PBEsol calculations in CP2K 2026.2 gave the minimum direct gaps listed here for 13 crystals that contain strontium. The crystal structures were relaxed beforehand with PBE. No calculation is needed for the mean atomic mass: the formula gives it.

| crystal | minimum direct gap (eV) | mean atomic mass (u) |
|---|---|---|
| SrCaZr2O6 (Amm2) | 3.86 | 41 |
| Ba2SrHf3O9 (P-3m1) | 3.82 | 69 |
| SrCaZr2O6 (Imm2) | 3.68 | 41 |
| Sr2TaAlO6 (Fm-3m) | 3.59 | 48 |
| SrI2 (Pnma) | 3.57 | 114 |
| SrCaZr2O6 (P4/mmm) | 3.56 | 41 |
| BaSrZr2O6 (Amm2) | 3.46 | 50 |
| SrCaZr2O6 (Cmmm) | 3.31 | 41 |
| Sr3ZrTi2O9 (P4/mmm) | 1.99 | 40 |
| Sr2HfPbO6 (P4/m) | 1.75 | 66 |
| SrSnO3 (P4/mbm) | 1.67 | 51 |
| BaSrMgTeO6 (F-43m) | 1.55 | 47 |
| SrSnSe2 (R-3m) | 0.94 | 91 |

The minimum direct gap does not follow the mean atomic mass in any clear way here.

Not all of these crystals need be makeable: such calculations do not show this, and some exist only on paper.